The table below lists the maximum atomic spin moment, degree of spin polarisation near the Fermi level, formation energy and density of states near the Fermi level of 19 crystals that contain palladium, as calculated with PBEsol in GPAW.

```
crystal	structure	max. spin moment of an atom (μB)	degree of spin polarisation (%)	formation energy (eV/atom)	DOS within 0.2 eV of the Fermi level (states/eV per atom)
MnFePd3Pt3	P2/m	3.64	1	-0.1951	0.769
PdRuSi	P-62m	0.17	7	-0.4201	0.927
Al4CoNiPd2	I4mm	0.43	9	-0.7026	0.519
MnPd6Pt	P4/mmm	3.70	14	-0.0862	1.500
TiFePd6	P4/mmm	3.28	19	-0.3876	0.575
FePd3	Pmmm	3.10	43	-0.0724	0.778
Fe2NiPd	P4/mmm	2.73	46	-0.0267	0.610
Co3Pd3Si2Ge	P-6	0.56	47	-0.4684	0.917
Co4PdPt2Ir	P2/m	1.92	51	0.0446	1.112
MnFe2Pd3	Pmmm	3.57	54	-0.0293	0.617
Fe2CoPd	Cmcm	2.69	57	0.0650	0.736
FeNiPd2	P4/mmm	3.10	62	-0.0585	0.799
FePd	P-3m1	2.78	67	0.0556	1.011
Co4NiPd3	Amm2	1.85	71	0.0687	1.010
NiPd	P-3m1	0.84	74	0.0963	1.945
CoPd	P4/mmm	1.89	76	0.0850	1.220
FeCoNi5Pd	P4/mmm	2.91	77	-0.0002	1.305
Ni4Pd	C2/m	0.72	80	0.0419	1.631
FeCoPd2	Heusler	3.03	87	0.1495	1.574
```

A higher formation energy is usually accompanied by a higher degree of spin polarisation near the Fermi level in this table. An exception is MnPd6Pt compared with Co3Pd3Si2Ge. Its formation energy is higher: −0.0862 eV/atom versus −0.4684 eV/atom. Its degree of spin polarisation near the Fermi level is lower: 14 % versus 47 %. Not every crystal considered here is necessarily one that can be made, because calculations of this kind do not show this, and some exist only on paper.